Here we give the densities of states near the Fermi level for 12 crystals that contain tantalum. These are calculated values, obtained with r2SCAN in VASP. All calculations start from structures previously relaxed with PBE. The mean atomic mass depends only on the formula, so it is not a result of the calculations.

| crystal | DOS within 0.2 eV of the Fermi level (states/eV per atom) | mean atomic mass (u) |
|---|---|---|
| TiTaSi4 (F222) | 0.25 | 57 |
| HfTa2O6 (P-3m1) | 0.31 | 71 |
| ZrTaN2 (P-6m2) | 0.45 | 75 |
| Ta2VMoP4 (Pm) | 0.36 | 79 |
| SrTaRu2Si2 (P4mm) | 0.61 | 88 |
| TaNbSe8 (P422) | 0.24 | 91 |
| Ta3W2C5 (I4/mmm) | 0.33 | 97 |
| TaWC2 (R-3m) | 0.37 | 97 |
| TaN (NiAs type) | 0.24 | 97 |
| TaAlRu2 (P4/mmm) | 0.21 | 103 |
| Ta2C (P-31m) | 0.33 | 125 |
| TaNbTe5 (Pm) | 0.69 | 130 |

No clear relation between mean atomic mass and density of states near the Fermi level shows up in this table. At the two ends of the density of states near the Fermi level range stand TaNbTe5, at the top with 0.69 states/eV per atom, and TaAlRu2, at the bottom with 0.21 states/eV per atom.